Mean nearest-neighbour distance and density of crystals of space group I-4m2

The table below lists the mean nearest-neighbour distance and density of 6 crystals of space group I-4m2, as calculated with CHGNet 0.3.0+D3(BJ) in the chgnet package. Mean atomic masses are fixed by the chemical formula and therefore require no calculation.

| crystal | mean nearest-neighbour distance (Å) | density (g/cm³) | mean atomic mass (u) |
|---|---|---|---|
| LaNbSi2O8 | 1.7481 | 4.79 | 34.7 |
| Zr2SiSnO8 | 1.8498 | 5.12 | 38.1 |
| Ga3As2N | 2.2359 | 5.62 | 62.2 |
| Cd3Hg2S5 | 2.5475 | 5.84 | 89.9 |
| YSc2InN4 | 2.2470 | 5.85 | 43.7 |
| Cd3Hg2Se5 | 2.6583 | 6.46 | 113.3 |

A larger mean nearest-neighbour distance is usually accompanied by a higher density in this table. An exception is Cd3Hg2S5 compared with YSc2InN4. Its mean nearest-neighbour distance is larger: 2.5475 Å versus 2.2470 Å. Its density is lower: 5.84 g/cm³ versus 5.85 g/cm³. The density ranges from 4.79 g/cm³ for LaNbSi2O8 to 6.46 g/cm³ for Cd3Hg2Se5.